The following entries cover 15 films that contain aluminium. Their surface energy, electron affinity, band gap and ionisation energy are calculated values, obtained with PBE in CP2K.

<table>
<tr><th>crystal</th><th>crystal structure</th><th>film</th><th>surface energy (J/m²)</th><th>electron affinity (eV)</th><th>band gap (eV)</th><th>ionisation energy (eV)</th></tr>
<tr><td>Al2O3(0001)</td><td>R-3c</td><td>17.5 Å</td><td>1.58</td><td>1.75</td><td>4.89</td><td>6.647</td></tr>
<tr><td>YAlO3(11-20)</td><td>R-3c</td><td>5.3 Å</td><td>1.17</td><td>2.39</td><td>3.98</td><td>6.365</td></tr>
<tr><td>AlN(10-10)</td><td>wurtzite</td><td>10.9 Å</td><td>2.17</td><td>3.07</td><td>2.62</td><td>5.690</td></tr>
<tr><td>ScAlO3(11-20)</td><td>R-3</td><td>5.1 Å</td><td>1.42</td><td>3.12</td><td>3.21</td><td>6.334</td></tr>
<tr><td>Al2CS(11-20)</td><td>P3m1</td><td>3.5 Å</td><td>0.94</td><td>3.27</td><td>1.82</td><td>5.098</td></tr>
<tr><td>AlCuS2(110)</td><td>I-42d</td><td>7.6 Å</td><td>0.51</td><td>3.61</td><td>1.83</td><td>5.442</td></tr>
<tr><td>TaAlO4(010)</td><td>Pbcn</td><td>11.4 Å</td><td>1.18</td><td>3.63</td><td>3.31</td><td>6.940</td></tr>
<tr><td>GaAlAs2(11-20)</td><td>R3m</td><td>4.1 Å</td><td>0.51</td><td>3.73</td><td>1.76</td><td>5.494</td></tr>
<tr><td>Al5As4P(11-20)</td><td>R3m</td><td>4.0 Å</td><td>0.60</td><td>3.82</td><td>2.04</td><td>5.857</td></tr>
<tr><td>AlGaInP3(010)</td><td>Imm2</td><td>4.0 Å</td><td>0.59</td><td>3.86</td><td>1.73</td><td>5.590</td></tr>
<tr><td>AlPO4(001)</td><td>P2_1</td><td>9.0 Å</td><td>0.88</td><td>4.17</td><td>3.64</td><td>7.810</td></tr>
<tr><td>GaAlP2(100)</td><td>P-4m2</td><td>17.5 Å</td><td>0.85</td><td>4.36</td><td>1.14</td><td>5.494</td></tr>
<tr><td>AlInO3(11-20)</td><td>R3m</td><td>9.8 Å</td><td>1.18</td><td>4.49</td><td>1.25</td><td>5.744</td></tr>
<tr><td>AlGaSe3(010)</td><td>Cc</td><td>13.7 Å</td><td>0.35</td><td>4.65</td><td>1.41</td><td>6.061</td></tr>
<tr><td>Al3In2Sb5(11-20)</td><td>R3m</td><td>6.8 Å</td><td>0.46</td><td>4.67</td><td>0.21</td><td>4.879</td></tr>
</table>

Of the crystals listed, Al3In2Sb5(11-20) has the largest electron affinity, at 4.67 eV, and Al2O3(0001) the smallest, at 1.75 eV. Crystals with a larger electron affinity tend to have a smaller band gap, although the relation is not strict. One exception is AlPO4(001): its electron affinity of 4.17 eV is larger than the 3.27 eV of Al2CS(11-20), but its band gap, 3.64 eV, is larger than that of Al2CS(11-20), 1.82 eV. The 3 crystals that contain indium have a mean electron affinity of 4.34 eV, against 3.46 eV for the others.